Table of maximum atomic spin moments for crystals that contain chromium

Here we give the maximum atomic spin moments of 12 crystals that contain chromium. The values come from PW91 calculations in VASP. The structures used here come from an earlier relaxation with PBE. The mean atomic mass is not a calculated result. It follows from the formula.

```
crystal,mean atomic mass (u),max. spin moment of an atom (μB)
Ti4CrN5 (R-3m),31.35,2.2
K4CrPtF12 (R-3m),35.08,1.9
Ba2MnCrO6 (P-3m1),47.76,2.2
CrAu4 (I4/m),167.98,3.6
YCrO4 (I4_1/a),34.15,0.9
Cs4CrPtF12 (R-3m),55.93,1.9
CrSn2 (P6_422),96.47,3.1
Hf4Cr2CN (P-3m1),105.50,2.4
Ca2TiCrO6 (P4/mmm),27.60,1.8
MnCrB8 (C2/m),19.34,0.6
Ti4Cr2CN (P-3m1),40.18,2.2
CrHg2O4 (I4/mmm),73.88,0.9
```

CrAu4 has the largest maximum atomic spin moment in the table, 3.6 μB. MnCrB8 has the smallest, 0.6 μB. As a rule, the mean atomic mass is higher where the maximum atomic spin moment is larger. The rule does not always hold. CrHg2O4 and Ti4CrN5 are a counterexample. With 2.2 μB against 0.9 μB, Ti4CrN5 has the larger maximum atomic spin moment. But its mean atomic mass is lower: 31.35 u, against 73.88 u for CrHg2O4. The mean maximum atomic spin moment is 1.5 μB for the 4 crystals that contain oxygen, and 2.2 μB for the rest.